**Crystals of space group P-31m that contain oxygen: band gap, volume per atom, lattice parameter c and formation energy**

The table below lists the band gap, volume per atom, lattice parameter c and formation energy of 10 crystals of space group P-31m that contain oxygen, all calculated with PBEsol in SIESTA.

| crystal | band gap (eV) | volume per atom (Å³) | c (Å) | formation energy (eV/atom) |
|---|---|---|---|---|
| Sn6O | 0.0 | 24.1 | 5.350 | -0.21 |
| BaNb2O6 | 3.4 | 15.3 | 5.589 | -3.11 |
| PdAs2O6 | 0.0 | 10.7 | 4.550 | -0.87 |
| CdAs2O6 | 1.7 | 11.4 | 4.866 | -1.20 |
| BaSb2O6 | 2.7 | 15.9 | 5.693 | -1.96 |
| MnAs2O6 | 0.2 | 10.6 | 4.621 | -1.24 |
| Ta2PbO6 | 2.6 | 14.4 | 5.308 | -2.66 |
| SrNi2O6 | 0.0 | 12.0 | 5.391 | -1.24 |
| SrPt2O6 | 0.0 | 13.8 | 5.200 | -1.25 |
| SrPd2O6 | 0.0 | 13.6 | 5.274 | -1.05 |

Taken as a group, the 3 crystals that contain strontium have a mean band gap of 0.0 eV, the others one of 1.5 eV. On the whole, the formation energy runs against the band gap: where the band gap is larger, the formation energy tends to be lower. One exception to this is CdAs2O6, which has a larger band gap than SrPt2O6 (1.7 eV against 0.0 eV), yet its formation energy of -1.20 eV/atom is higher than the -1.25 eV/atom of SrPt2O6.